Mean nearest-neighbour distance and work function of films with (100) faces

Using the unnamed code, I obtained the mean nearest-neighbour distance and work function of 15 films with (100) faces at the PBEsol level. These calculated values are listed in the table.

```json
[
  {"crystal": "ScPd7As2(100)", "crystal structure": "I4/mmm", "film": "4.0 Å", "mean nearest-neighbour distance (Å)": 2.482, "work function (eV)": 4.517},
  {"crystal": "Ta2Mo2CN(100)", "crystal structure": "I-4m2", "film": "4.3 Å", "mean nearest-neighbour distance (Å)": 2.096, "work function (eV)": 4.139},
  {"crystal": "NiPtGe(100)", "crystal structure": "Pmmn", "film": "4.2 Å", "mean nearest-neighbour distance (Å)": 2.358, "work function (eV)": 4.924},
  {"crystal": "TiWO4(100)", "crystal structure": "I-4m2", "film": "5.8 Å", "mean nearest-neighbour distance (Å)": 1.860, "work function (eV)": 4.173},
  {"crystal": "Mg3Zn2O5(100)", "crystal structure": "–", "film": "13 Å, Zn at the surface", "mean nearest-neighbour distance (Å)": 2.007, "work function (eV)": 5.118},
  {"crystal": "NiRuSi2(100)", "crystal structure": "Pmn2_1", "film": "9.0 Å", "mean nearest-neighbour distance (Å)": 2.300, "work function (eV)": 4.752},
  {"crystal": "PdSi(100)", "crystal structure": "Pnma", "film": "8.3 Å", "mean nearest-neighbour distance (Å)": 2.399, "work function (eV)": 4.936},
  {"crystal": "MgPd2Pt5(100)", "crystal structure": "I4/mmm", "film": "3.9 Å", "mean nearest-neighbour distance (Å)": 2.653, "work function (eV)": 5.143},
  {"crystal": "VRh8(100)", "crystal structure": "I4/mmm", "film": "8.0 Å", "mean nearest-neighbour distance (Å)": 2.561, "work function (eV)": 4.573},
  {"crystal": "FeNi(100)", "crystal structure": "C2/m", "film": "8.1 Å", "mean nearest-neighbour distance (Å)": 2.431, "work function (eV)": 5.024},
  {"crystal": "ThAgPO(100)", "crystal structure": "P4/nmm", "film": "5.9 Å", "mean nearest-neighbour distance (Å)": 2.390, "work function (eV)": 3.611},
  {"crystal": "Ga2In7Ru3(100)", "crystal structure": "–", "film": "10 Å, Ga at the surface", "mean nearest-neighbour distance (Å)": 2.604, "work function (eV)": 4.327},
  {"crystal": "La4InTe3(100)", "crystal structure": "I4/mmm", "film": "9.6 Å", "mean nearest-neighbour distance (Å)": 3.136, "work function (eV)": 3.176},
  {"crystal": "Hf2SiGe3(100)", "crystal structure": "–", "film": "8 Å, Si at the surface", "mean nearest-neighbour distance (Å)": 2.601, "work function (eV)": 4.570},
  {"crystal": "Ni2B(100)", "crystal structure": "I4/mcm", "film": "7.4 Å", "mean nearest-neighbour distance (Å)": 2.002, "work function (eV)": 4.495}
]
```

The calculated work function is smallest for La4InTe3(100), with 3.176 eV, and largest for MgPd2Pt5(100), with 5.143 eV. Across this set, the mean nearest-neighbour distance does not follow the work function in any clear way.